# Mean nearest-neighbour distance and density of crystals that contain titanium

This section reports the mean nearest-neighbour distance and density of 18 crystals that contain titanium. The values were computed at the SevenNet-l3i5 level using SevenNet 0.13.0. The mean atomic mass requires no calculation of the crystal. It is fixed by the composition.

```
crystal             mean atomic mass (u)  mean nearest-neighbour distance (Å)  density (g/cm³)
TiSi2O6 (C222)                     22.23                                1.650             2.30
ZrTiO4 (I4_1/a)                    33.85                                1.912             5.07
ZrHfTi2O8 (P-4m2)                  41.12                                1.994             6.32
HfTiO4 (Pmma)                      48.39                                1.997             6.21
BaTi2SnO6 (I4mm)                   44.78                                2.001             4.98
HfTiO4 (Cmmm)                      48.39                                2.004             6.86
TiTaSn2O6 (Pmm2)                   56.22                                2.030             7.01
TiV3N4 (Pm-3m)                     32.09                                2.081             5.91
TiCuN2 (P6_3/mmc)                  34.86                                2.098             6.17
HfTi2Cr2N5 (R3m)                   44.83                                2.118             7.65
TiTaPb2O6 (P4/mmm)                 73.92                                2.152             9.27
La2ScTiO6 (P4/mmm)                 46.66                                2.156             5.97
TiMoSnC (Pmm2)                     68.63                                2.242             6.42
Ti3Co2NiSi3 (Amm2)                 44.93                                2.406             5.72
Ti3Co3Si2Ge (P-6)                  49.91                                2.427             6.26
Ti3NbCo8 (P-4m2)                   59.00                                2.485             7.91
RbLaTi2S6 (P4/mmm)                 51.25                                2.582             3.84
TiAlNiRu (P4mm)                    58.65                                2.589             7.18
```

The mean nearest-neighbour distance ranges from 1.650 Å for TiSi2O6 to 2.589 Å for TiAlNiRu. A larger mean nearest-neighbour distance usually goes together with a higher mean atomic mass in this table. The tendency does not hold for Ti3Co2NiSi3 and TiTaSn2O6: Ti3Co2NiSi3 has the larger mean nearest-neighbour distance, 2.406 Å against 2.030 Å, but a lower mean atomic mass, 44.93 u against 56.22 u. TiCuN2 and HfTiO4 (Pmma) form a second exception. TiCuN2 has the larger mean nearest-neighbour distance of the two, at 2.098 Å against 1.997 Å. Its mean atomic mass, however, is lower than that of HfTiO4 (Pmma), at 34.86 u against 48.39 u. TiTaPb2O6 and La2ScTiO6 have nearly the same mean nearest-neighbour distance, at 2.152 Å and 2.156 Å. Their mean atomic masses, however, differ clearly: 73.92 u and 46.66 u.